**Sheets that contain sulfur and their band gap, mean nearest-neighbour distance and interlayer binding energy**

GPAW was used with r2SCAN+D3(BJ) for all entries. The table holds band gap, mean nearest-neighbour distance and interlayer binding energy. It covers 8 sheets that contain sulfur.

```json
[
  {"crystal": "In2SeS", "form": "parallel, S over Se", "band gap (eV)": 1.741, "mean nearest-neighbour distance (Å)": 2.581, "binding energy of the two layers (J/m²)": 0.151},
  {"crystal": "SnSeS", "form": "turned 180°, S over Se", "band gap (eV)": 0.976, "mean nearest-neighbour distance (Å)": 2.624, "binding energy of the two layers (J/m²)": 0.165},
  {"crystal": "Bi2S3", "form": "parallel, S over S", "band gap (eV)": 1.293, "mean nearest-neighbour distance (Å)": 2.772, "binding energy of the two layers (J/m²)": 0.169},
  {"crystal": "HfSeS", "form": "turned 180°, Se over S", "band gap (eV)": 1.056, "mean nearest-neighbour distance (Å)": 2.585, "binding energy of the two layers (J/m²)": 0.207},
  {"crystal": "GaInSeS", "form": "parallel, Se over a hollow", "band gap (eV)": 1.696, "mean nearest-neighbour distance (Å)": 2.491, "binding energy of the two layers (J/m²)": 0.251},
  {"crystal": "GaS", "form": "turned 180°, S over Ga", "band gap (eV)": 2.406, "mean nearest-neighbour distance (Å)": 2.336, "binding energy of the two layers (J/m²)": 0.256},
  {"crystal": "TaS2", "form": "parallel, S over S", "band gap (eV)": 0.000, "mean nearest-neighbour distance (Å)": 2.467, "binding energy of the two layers (J/m²)": 0.298},
  {"crystal": "MoTeS", "form": "turned 180°, Te over S", "band gap (eV)": 0.000, "mean nearest-neighbour distance (Å)": 2.517, "binding energy of the two layers (J/m²)": 0.302}
]
```

The top value of the mean nearest-neighbour distance belongs to Bi2S3: 2.772 Å. The bottom value belongs to GaS: 2.336 Å. The interlayer binding energy and the mean nearest-neighbour distance tend to move in opposite directions. A higher interlayer binding energy usually comes with a smaller mean nearest-neighbour distance. Bi2S3 and In2SeS break this trend. Bi2S3 has the higher interlayer binding energy of the two, 0.169 J/m² against 0.151 J/m². Yet its mean nearest-neighbour distance is larger: 2.772 Å against 2.581 Å.